**Density, lattice parameter a and density of states near the Fermi level of crystals with the rock-salt structure**

The density, lattice parameter a and density of states near the Fermi level given below for 8 crystals with the rock-salt structure were obtained from PBE+D3 calculations performed with GPAW. The mean atomic mass listed in the table is not a calculated quantity but follows directly from the chemical formula.

```
crystal  density (g/cm³)  a (Å)  DOS within 0.2 eV of the Fermi level (states/eV per atom)  mean atomic mass (u)
InTe               6.697   6.22                                                       0.48                 121.2
CdTe               7.247   6.04                                                       0.43                 120.0
InSe               6.406   5.86                                                       0.50                  96.9
LaP                5.209   6.01                                                       0.09                  84.9
CeN                8.103   5.02                                                       1.35                  77.1
CeC                7.386   5.15                                                       0.82                  76.1
InS                5.471   5.63                                                       0.50                  73.4
ZnS                5.015   5.05                                                       0.11                  48.7
```

- Across the table, the lattice parameter a is largest for InTe (6.22 Å) and smallest for CeN (5.02 Å).
- In most cases, a crystal whose mean atomic mass is higher also has a lattice parameter a that is larger.
- CeN and InS provide a counterexample. The mean atomic mass of CeN is higher (77.1 u against 73.4 u), but the lattice parameter a of CeN is smaller (5.02 Å against 5.63 Å).
- Taking the 3 entries that contain indium separately, we obtain a mean lattice parameter a of 5.90 Å, against 5.45 Å for the rest of the table.
- In the series InS 5.63 Å, InSe 5.86 Å, InTe 6.22 Å, only one element is replaced by the next heavier member of its group, and the lattice parameter a grows with every substitution.